The table below lists the effective electron mass, Poisson's ratio, elastic constant C12 and shear modulus of 9 crystals of space group P4/nmm, all calculated with r2SCAN in the unnamed plane-wave code.

| crystal | electron mass (mₑ) | Poisson's ratio | C12 (GPa) | shear modulus (GPa) |
|---|---|---|---|---|
| ThBrN | 0.798 | 0.19 | 48.47 | 28.4 |
| CaClF | 0.651 | 0.28 | 35.01 | 28.8 |
| BaClF | 0.555 | 0.31 | 25.99 | 20.9 |
| NaAgTe | 0.130 | 0.31 | 10.14 | 13.5 |
| RbMgBi | 0.096 | 0.24 | 6.97 | 12.7 |
| KMgBi | 0.098 | 0.23 | 6.69 | 14.4 |
| CsMgBi | 0.117 | 0.24 | 5.77 | 10.7 |
| NaLiTe | 0.455 | 0.24 | 5.31 | 15.9 |
| NaMgBi | 0.066 | 0.25 | 4.80 | 15.7 |

Comparing the columns, crystals with a larger effective electron mass mostly have a higher elastic constant C12 as well. A departure from this is found for NaLiTe and RbMgBi. Although the effective electron mass of NaLiTe is larger (0.455 mₑ versus 0.096 mₑ), its elastic constant C12 is lower (5.31 GPa versus 6.97 GPa). Going down the group in the series NaMgBi 4.80 GPa, KMgBi 6.69 GPa, RbMgBi 6.97 GPa, CsMgBi 5.77 GPa, the elastic constant C12 shows no steady trend.